For 8 sheets that contain tin, we calculated the band gap and mean nearest-neighbour distance with PBE in VASP, and the results are listed in the table.

```
crystal      band gap (eV)  mean nearest-neighbour distance (Å)
HfSnSe3S              0.00                               2.6529
GeSn3Se4              1.01                               2.7639
GeSn3TeSe2S           1.03                               2.6724
BaSnO2                0.00                               2.3795
ZrSn3Se4S4            0.26                               2.6371
WSn2S6                0.00                               2.5010
SnPbI2Br2             2.04                               3.1130
ZrTaSnSe6             0.00                               2.6445
```

As a rule, the crystals with a larger band gap also have a larger mean nearest-neighbour distance, though the rule is not strict. A counterexample is ZrSn3Se4S4, which has a larger band gap than HfSnSe3S (0.26 eV against 0.00 eV) and still a mean nearest-neighbour distance that is smaller (2.6371 Å against 2.6529 Å).